Density and volume per atom of crystals of two elements

For 9 crystals of two elements, the density and volume per atom were calculated with PBEsol in the unnamed code. The results are listed in the table below. The mean atomic mass is obtained from the formula alone and is not an outcome of the calculations.

| crystal | structure | density (g/cm³) | volume per atom (Å³) | mean atomic mass (u) |
|---|---|---|---|---|
| SiO | WC type | 3.84 | 9.5 | 22.0 |
| TaN | wurtzite | 12.67 | 12.8 | 97.5 |
| Ti2C | Fd-3m | 4.58 | 13.0 | 35.9 |
| MoIr | Pmma | 16.47 | 14.5 | 144.1 |
| Hf2N | P-31m | 13.72 | 15.0 | 123.7 |
| Zr3O | P6_322 | 6.89 | 17.4 | 72.4 |
| Si3Ge5 | P1 | 4.30 | 21.6 | 55.9 |
| As2Se | P1 | 5.80 | 21.8 | 76.3 |
| BeTe | wurtzite | 5.16 | 22.0 | 68.3 |

MoIr has the highest density in the table (16.47 g/cm³). The lowest density is found for SiO (3.84 g/cm³). There is a general tendency for the density to be higher where the mean atomic mass is higher. The tendency does not hold for Si3Ge5 and Ti2C. The mean atomic mass of Si3Ge5, 55.9 u, is higher than that of Ti2C, 35.9 u, but its density, 4.30 g/cm³, is lower than the 4.58 g/cm³ of Ti2C. Although its atoms are heavier on average, Si3Ge5 is the less dense of the two. Its atoms take up more room, 21.6 Å³ compared with 13.0 Å³ for Ti2C. Since density is mean atomic mass over volume per atom, this difference in volume decides the result.